## Calculated formation energy and mean nearest-neighbour distance of crystals of four elements

We report the formation energy and mean nearest-neighbour distance of 12 crystals of four elements. Every value results from a calculation with r2SCAN in VASP 6.6.1.

```
crystal              formation energy (eV/atom)  mean nearest-neighbour distance (Å)
NbSi3Ge3C (R3m)                          0.3252                                 2.12
Si5Ge3SnC3 (Cm)                          0.2583                                 2.04
InAuPdBi (F-43m)                         0.1337                                 3.03
Si2GeSnS8 (P3)                          −0.3227                                 2.15
YSc4InN6 (C2/m)                         −1.7661                                 2.24
In2AgAsSe2 (I-4m2)                      −0.4764                                 2.63
Na3In2CoO6 (C2/m)                       −1.7679                                 2.10
Ba3CaZr4O12 (P-42m)                     −3.6124                                 2.22
YNbV5Sn6 (Cmm2)                         −0.2656                                 2.81
Li3Fe3PtO8 (R-3m)                       −1.6407                                 2.06
Co3PtSi2Ge2 (Pm)                        −0.3347                                 2.32
Pd4Ge2SnPb (P2_1)                       −0.4026                                 2.58
```

Of all entries, NbSi3Ge3C shows the highest formation energy, at 0.3252 eV/atom, while Ba3CaZr4O12 shows the lowest formation energy, at −3.6124 eV/atom. No systematic connection between mean nearest-neighbour distance and formation energy appears in these data. YSc4InN6 and Ba3CaZr4O12 have nearly the same mean nearest-neighbour distance (2.24 Å and 2.22 Å) but clearly different formation energy (−1.7661 eV/atom and −3.6124 eV/atom).